The table lists the shear modulus and density of 11 crystals of four elements, which I calculated with PET-MAD-S 1.6 in UPET.

\begin{tabular}{lrrr}
\hline
crystal & structure & shear modulus (GPa) & density (g/cm³) \\
\hline
MgZn2C3N6 & C2/m & 39.7 & 3.6 \\
TaNbSiGe & Pmmm & 62.2 & 9.5 \\
AlGa4InN6 & P3m1 & 97.6 & 5.9 \\
K5BaSrSb3 & I-4m2 & 9.9 & 3.0 \\
Si5GePbC5 & Cm & 105.8 & 5.1 \\
Li3AgPd2H4 & Amm2 & 25.0 & 5.6 \\
Zr3HfC3N & Amm2 & 162.9 & 8.2 \\
Al2Ga3Sb3As2 & R3m & 34.5 & 4.9 \\
Ta6AlSiB4 & C2/m & 122.9 & 11.9 \\
K4Ag2BiSb & Amm2 & 7.5 & 4.2 \\
LiZnAlF6 & P312 & 49.9 & 4.0 \\
\hline
\end{tabular}

In general, where the shear modulus is higher, the density tends to be higher too. Compared with Li3AgPd2H4, LiZnAlF6 has a higher shear modulus (49.9 GPa against 25.0 GPa) and still a density that is lower (4.0 g/cm³ against 5.6 g/cm³). I also see the tendency broken for MgZn2C3N6 against K4Ag2BiSb. With 39.7 GPa, MgZn2C3N6 has a higher shear modulus than K4Ag2BiSb (7.5 GPa), while its density (3.6 g/cm³) is lower than that of K4Ag2BiSb (4.2 g/cm³). Averaged over the 3 crystals that contain antimony, the shear modulus is 17.3 GPa, against 83.2 GPa for the rest. The shear modulus ranges from 7.5 GPa for K4Ag2BiSb to 162.9 GPa for Zr3HfC3N.